Below are 11 crystals of two elements. For each one, the table gives degree of spin polarisation near the Fermi level and density of states near the Fermi level. The values come from rVV10 calculations in VASP 6.6.1. The structures used here come from an earlier relaxation with PBEsol.

| crystal | degree of spin polarisation (%) | DOS within 0.2 eV of the Fermi level (states/eV per atom) |
|---|---|---|
| MnAl (P4/mmm) | 37.58 | 0.6 |
| FeW3 (Fm-3m) | 29.05 | 0.6 |
| FeNi (P4/mmm) | 22.55 | 0.6 |
| CoGe (P-3m1) | 45.72 | 0.8 |
| AlCo (P-3m1) | 47.25 | 0.9 |
| FeGe (P2_13) | 65.93 | 0.9 |
| Co4Pt5 (I4/mmm) | 39.19 | 1.0 |
| Fe3Pd (Fm-3m) | 69.54 | 1.0 |
| CoNi2 (P-3m1) | 73.35 | 1.2 |
| TiCo (P-3m1) | 42.19 | 1.4 |
| LaCo5 (P6/mmm) | 77.68 | 1.6 |

Crystals with a higher degree of spin polarisation near the Fermi level mostly have a higher density of states near the Fermi level as well. FeGe and TiCo are one exception. The degree of spin polarisation near the Fermi level of FeGe is higher (65.93 % against 42.19 %). But its density of states near the Fermi level is lower (0.9 states/eV per atom against 1.4 states/eV per atom). The mean density of states near the Fermi level is 1.1 states/eV per atom for the 6 crystals that contain cobalt, and 0.7 states/eV per atom for the others.